The following table gathers 9 crystals that contain hafnium, together with their formation energy, Young's modulus and Poisson's ratio as calculated at the MACE-MPA-0 level in MACE.

```json
[
  {"crystal": "Ca4ZrHf3S12 (Pm)", "formation energy (eV/atom)": -1.7522, "Young's modulus (GPa)": 68, "Poisson's ratio": 0.2893},
  {"crystal": "Hf2TiNbO8 (P2)", "formation energy (eV/atom)": -3.2996, "Young's modulus (GPa)": 105, "Poisson's ratio": 0.3826},
  {"crystal": "Sr2Hf3PbO9 (P4/mmm)", "formation energy (eV/atom)": -3.2515, "Young's modulus (GPa)": 235, "Poisson's ratio": 0.2648},
  {"crystal": "HfTaSi4 (C2/m)", "formation energy (eV/atom)": -0.4617, "Young's modulus (GPa)": 262, "Poisson's ratio": 0.2349},
  {"crystal": "Hf3NbO8 (Pm-3m)", "formation energy (eV/atom)": -3.3639, "Young's modulus (GPa)": 277, "Poisson's ratio": 0.3251},
  {"crystal": "Hf2SiGeO8 (C2/m)", "formation energy (eV/atom)": -2.8864, "Young's modulus (GPa)": 294, "Poisson's ratio": 0.2698},
  {"crystal": "ZrHf3AsC3 (Pmmm)", "formation energy (eV/atom)": -0.7954, "Young's modulus (GPa)": 307, "Poisson's ratio": 0.2353},
  {"crystal": "HfSi2GeO8 (Pmm2)", "formation energy (eV/atom)": -2.6470, "Young's modulus (GPa)": 335, "Poisson's ratio": 0.2617},
  {"crystal": "HfTaC2 (P2/m)", "formation energy (eV/atom)": -0.8872, "Young's modulus (GPa)": 564, "Poisson's ratio": 0.2190}
]
```

- As for the formation energy, the two ends of the range are marked by HfTaSi4 with -0.4617 eV/atom and by Hf3NbO8 with -3.3639 eV/atom.
- Crystals with a higher formation energy tend to have a lower Poisson's ratio.
- You can see an exception in Ca4ZrHf3S12 and Sr2Hf3PbO9: Ca4ZrHf3S12 has the higher formation energy of the two, -1.7522 eV/atom compared with -3.2515 eV/atom, and still its Poisson's ratio (0.2893) is higher than that of Sr2Hf3PbO9 (0.2648).
- With formation energies of -3.2996 eV/atom and -3.2515 eV/atom, Hf2TiNbO8 and Sr2Hf3PbO9 are practically alike in this respect, but their Poisson's ratios of 0.3826 and 0.2648 are clearly apart.